# Crystals of space group R3 that contain oxygen: calculated maximum atomic spin moment and degree of spin polarisation near the Fermi level

Below are calculated values of the maximum atomic spin moment and degree of spin polarisation near the Fermi level for 6 crystals of space group R3 that contain oxygen, obtained with WC in GPAW 26.7.0. Each structure was first relaxed with PBEsol, and these calculations started from the result. The mean atomic mass needs no calculation, as it follows from the formula alone. Calculations of this kind leave open whether every crystal here can be made, and some of them exist only on paper.

| crystal | max. spin moment of an atom (μB) | mean atomic mass (u) | degree of spin polarisation (%) |
|---|---|---|---|
| Ti2MnFeO6 | 3.86 | 30.3 | 92.8 |
| LaRuBi2O6 | 0.73 | 75.4 | 93.8 |
| ScTi2FeO6 | 3.33 | 29.3 | 99.2 |
| Ti3InO6 | 0.70 | 35.4 | 41.0 |
| ScRuBi2O6 | 0.72 | 66.0 | 91.1 |
| LaInNi2O6 | 0.36 | 46.7 | 15.9 |

- The maximum atomic spin moment and the degree of spin polarisation near the Fermi level broadly rise together: a larger maximum atomic spin moment usually comes with a higher degree of spin polarisation near the Fermi level.
- Ti2MnFeO6 and LaRuBi2O6 go against this tendency: with a maximum atomic spin moment of 3.86 μB, Ti2MnFeO6 exceeds LaRuBi2O6 (0.73 μB) in this respect, yet its degree of spin polarisation near the Fermi level, 92.8 %, is lower than that of LaRuBi2O6, 93.8 %.
- The degree of spin polarisation near the Fermi level is highest for ScTi2FeO6 (99.2 %) and lowest for LaInNi2O6 (15.9 %).